The rows hold 9 crystals of space group C2/c. Their band gap on the k-point mesh, formation energy and maximum atomic spin moment are calculated values, obtained with PBE+U in VASP 6.6.1. A gap below 0.1 eV counts as zero. Mean atomic mass comes from the formula alone, not from the calculations.

| crystal | gap on the k-point mesh (eV) | formation energy (eV/atom) | mean atomic mass (u) | max. spin moment of an atom (μB) |
|---|---|---|---|---|
| ScVO2F2 | 2.0 | -3.330 | 27.65 | 1.91 |
| Mn2AlF9 | 1.5 | -3.132 | 25.65 | 3.87 |
| LiNi3F7 | 3.4 | -2.376 | 28.73 | 1.84 |
| KNaCrO3 | 1.8 | -2.059 | 27.01 | 2.11 |
| Na5VO5 | 2.5 | -2.012 | 22.35 | 0.00 |
| CoTeO2F2 | 2.2 | -1.923 | 42.75 | 2.77 |
| MnCoSb2O6 | 0.2 | -1.621 | 45.34 | 3.26 |
| K2Fe3O4 | 1.3 | -1.496 | 34.41 | 3.70 |
| Co2Te3O8 | 2.9 | -1.489 | 48.36 | 2.72 |

Crystals with a higher mean atomic mass tend to have a higher formation energy. Exceptions exist. Take ScVO2F2: its mean atomic mass, 27.65 u, is higher than that of Na5VO5, 22.35 u. Yet its formation energy, -3.330 eV/atom, is lower than that of Na5VO5, -2.012 eV/atom. Co2Te3O8 has the highest formation energy in the table, -1.489 eV/atom. ScVO2F2 has the lowest formation energy, -3.330 eV/atom.